### Crystals of space group R3m that contain arsenic: lattice parameter a and density

Here are 11 crystals of space group R3m that contain arsenic with their lattice parameter a and density. The values come from PW91 calculations run in SIESTA. The mean atomic mass is simply taken from each formula and isn't part of the calculated results.

```json
[
  {"crystal": "GaInBiAs", "a (Å)": 4.48, "mean atomic mass (u)": 117.1, "density (g/cm³)": 6.12},
  {"crystal": "In5Sb4As", "a (Å)": 4.65, "mean atomic mass (u)": 113.6, "density (g/cm³)": 5.32},
  {"crystal": "GaInSbAs", "a (Å)": 4.41, "mean atomic mass (u)": 95.3, "density (g/cm³)": 5.24},
  {"crystal": "GaIn3As3P", "a (Å)": 4.28, "mean atomic mass (u)": 83.7, "density (g/cm³)": 5.01},
  {"crystal": "In5As2P3", "a (Å)": 4.30, "mean atomic mass (u)": 81.7, "density (g/cm³)": 4.82},
  {"crystal": "Al4Ga3Sb5As2", "a (Å)": 4.33, "mean atomic mass (u)": 76.8, "density (g/cm³)": 4.45},
  {"crystal": "AlInAs2", "a (Å)": 4.23, "mean atomic mass (u)": 72.9, "density (g/cm³)": 4.52},
  {"crystal": "Ga3In4As2P5", "a (Å)": 4.15, "mean atomic mass (u)": 69.5, "density (g/cm³)": 4.56},
  {"crystal": "InBAs2", "a (Å)": 3.90, "mean atomic mass (u)": 68.9, "density (g/cm³)": 5.25},
  {"crystal": "Ga8SbAs2P5", "a (Å)": 4.02, "mean atomic mass (u)": 61.5, "density (g/cm³)": 4.43},
  {"crystal": "TiCrAsC", "a (Å)": 3.10, "mean atomic mass (u)": 46.7, "density (g/cm³)": 6.14}
]
```

Mean atomic mass and lattice parameter a tend to move together here. The crystals with a higher mean atomic mass mostly show a larger lattice parameter a. This does not hold for GaIn3As3P and Al4Ga3Sb5As2, though: the mean atomic mass of GaIn3As3P is higher (83.7 u compared with 76.8 u), yet its lattice parameter a is smaller than that of Al4Ga3Sb5As2 (4.28 Å compared with 4.33 Å). The largest lattice parameter a belongs to In5Sb4As (4.65 Å), the smallest to TiCrAsC (3.10 Å). The 8 crystals that contain indium have a mean lattice parameter a of 4.30 Å, the others one of 3.82 Å.

Calculations like these don't tell us whether all of these crystals can actually be made. Some of them exist only on paper.